Computed values for crystals that contain molybdenum: formation energy and volume per atom

With LAK in VASP 6.6.1, the formation energy and volume per atom were calculated for 11 crystals that contain molybdenum. The results are listed in the table. Unlike the other columns, the mean atomic mass is taken from the formula. No calculation is needed for it.

```
crystal              formation energy (eV/atom)  mean atomic mass (u)  volume per atom (Å³)
Cr3Mo (Fm-3m)                             0.503                 62.98                  13.0
V4WMoO16 (C2)                            -2.407                 33.62                  13.2
MnAlMo (I4mm)                             0.087                 59.29                  13.8
W2MoSi5Ge (Cm)                           -0.189                 75.19                  13.8
Ba2WMoO6 (Fm-3m)                         -2.735                 65.04                  14.0
MoP (WC type)                            -0.635                 63.46                  14.8
Al5Mo (P6_322)                           -0.279                 38.48                  15.3
CrMo3 (Fm-3m)                             0.205                 84.96                  15.3
NbRuMo2 (F-43m)                          -0.049                 96.47                  16.4
Ta2NbMo3 (P4/mmm)                        -0.158                123.78                  17.5
ZrMo2 (cubic Laves)                      -0.128                 94.37                  19.1
```

On the whole, the mean atomic mass is higher in crystals whose volume per atom is larger. The trend is not without exceptions. One exception is Al5Mo compared with W2MoSi5Ge: Al5Mo has the larger volume per atom of the two (15.3 Å³ against 13.8 Å³), yet its mean atomic mass is lower (38.48 u against 75.19 u). At the top of the range in volume per atom stands ZrMo2, with 19.1 Å³. At the bottom stands Cr3Mo, with 13.0 Å³.